Calculated maximum atomic spin moments for crystals of four elements

Listed here are 18 crystals of four elements with their maximum atomic spin moments, as calculated with HSEsol in the unnamed code. Before these calculations I relaxed the crystal structures with a different method, PBE. The mean atomic mass in the table is not a result of the calculations. It follows directly from the formula.

```
crystal	max. spin moment of an atom (μB)	mean atomic mass (u)
Sc2Fe2N3Cl3 (P-6m2)	3.811	35.00
FeCuPt2F12 (P-1)	3.810	46.10
Cr2FeAuO4 (C2/m)	3.023	52.60
Ba4FeNiO8 (Pc)	2.934	56.56
Ba2CoMoO6 (Fm-3m)	2.715	52.55
ErTlTeSe (R3m)	2.632	144.55
CsLiCoF4 (P4/mmm)	2.631	39.25
AlFe6AsN2 (I-42m)	2.556	46.50
Zr2TiCrN4 (P2/m)	2.332	42.29
ZnFeNiO4 (Imma)	1.851	34.84
Sc2Ni2N3Cl3 (P-6m2)	1.755	35.57
La2NiSiO6 (P-1)	1.718	46.06
Ta2VMoO8 (Cm)	1.692	53.07
Sc2Ni2I3N3 (P-6m2)	1.571	63.00
KTi2TaO6 (P4mm)	1.193	41.18
Ba3Ru2SnO9 (Cmmm)	1.168	58.46
BaSrRu2O6 (Imm2)	1.140	52.31
CsLiCuF4 (P4/mmm)	0.818	39.91
```

I find the largest maximum atomic spin moment for Sc2Fe2N3Cl3 and the smallest for CsLiCuF4, at 3.811 μB and 0.818 μB respectively. The mean atomic mass does not follow the maximum atomic spin moment in any clear way here. I compared the 6 crystals that contain iron with the remainder. Their mean maximum atomic spin moment is 2.998 μB, that of the others 1.780 μB.